Calculated maximum gap near the Fermi level and maximum shift of a host atom (method PBEsol, code unnamed) are tabulated for 11 point defects in crystals that contain arsenic.

```
crystal      crystal structure                                                                                              defect  max. gap near the Fermi level (eV)  max. shift of a host atom (Å)
Al2InAsP2                 P3m1                                          As-on-Al antisite (next to 3 As and 1 P), cell of 54 atoms                                0.25                           0.14
Ga6AsP5                   P3m1                                                   As-on-Ga antisite (site 2 of 6), cell of 36 atoms                                0.38                           0.13
Al2InAs3                  P3m1                                                                   In interstitial, cell of 55 atoms                                0.41                           0.34
Al8SbAs7                    C2                                                          Al vacancy (site 2 of 4), cell of 31 atoms                                0.60                           0.83
Ga2AsP                      Cm                       Cu interstitial, −0.75% biaxial strain in the (11-20) plane, cell of 37 atoms                                0.67                           0.08
Al2In2AsP3                  Cm  P-on-Al antisite (next to 2 As and 2 P), +0.5% biaxial strain in the (001) plane, cell of 32 atoms                                0.71                           0.10
Al5As3P2                   R3m                                                                   Li interstitial, cell of 41 atoms                                1.12                           0.06
Al2Ga4As3P3                 P1                                          Ga-on-Al antisite (next to 1 As and 3 P), cell of 36 atoms                                1.22                           0.01
Al2AsP                  Pmn2_1                                                                  As-on-P antisite, cell of 32 atoms                                1.22                           0.06
Rb3As5O9                  P31m                                                           O vacancy (2-fold site), cell of 33 atoms                                1.46                           0.31
Li3AsO4                 Pmn2_1                                                           O vacancy (site 3 of 3), cell of 31 atoms                                3.47                           0.31
```

In this set, knowing the maximum gap near the Fermi level gives no useful indication of the maximum shift of a host atom.